For 17 crystals that contain lead I computed the band gap, density and volume per atom with PBE in VASP 6.6.1, and the results are collected in the table below. The mean atomic mass is included for reference and follows from the formula, not from any calculation.

```
crystal	band gap (eV)	density (g/cm³)	volume per atom (Å³)	mean atomic mass (u)
SnPbCl4 (R-3m)	3.0	4.51	28.7	77.95
SrMgNb2Pb2O9 (P-3m1)	2.8	7.09	13.4	57.08
YTaPb2O6 (P4/mmm)	1.7	8.63	15.0	78.03
MgPb2TeO6 (P4/mmm)	0.8	8.18	13.4	66.23
SnPb2TeS2 (I4mm)	0.7	6.51	30.8	120.80
BePb2SeS2 (P3m1)	0.6	5.70	27.5	94.42
Pb3TeSe2 (P-3m1)	0.6	7.91	31.8	151.19
HgPbSe2 (P3m1)	0.3	6.62	35.5	141.43
CdPbS2 (I4/mcm)	0.2	6.87	23.2	95.93
Si16Ge2SnPb (Pm)	0.0	3.44	22.2	46.03
Li2InPb (Cmcm)	0.0	6.51	21.4	83.97
SrSn2Pb (P4/mmm)	0.0	7.33	30.2	133.06
SrMnPb2 (I4/mmm)	0.0	7.62	30.3	139.24
Si2Ge4SnPb (Pm)	0.0	5.31	26.3	84.07
SiGePb4 (P4/mmm)	0.0	8.36	30.8	154.92
GaPbO2 (P6_3/mmc)	0.0	6.32	20.3	77.23
EuPbS2 (R-3m)	0.0	6.64	26.5	105.82
```

The 4 crystals that contain oxygen have a mean volume per atom of 15.5 Å³, against 28.1 Å³ for the rest. On the whole, a larger volume per atom goes along with a higher mean atomic mass in this set. The trend breaks for SnPbCl4 relative to CdPbS2, where a larger volume per atom (28.7 Å³ rather than 23.2 Å³) comes with a mean atomic mass that is lower, namely 77.95 u rather than 95.93 u. With PBE, calculated band gaps usually come out smaller than measured values.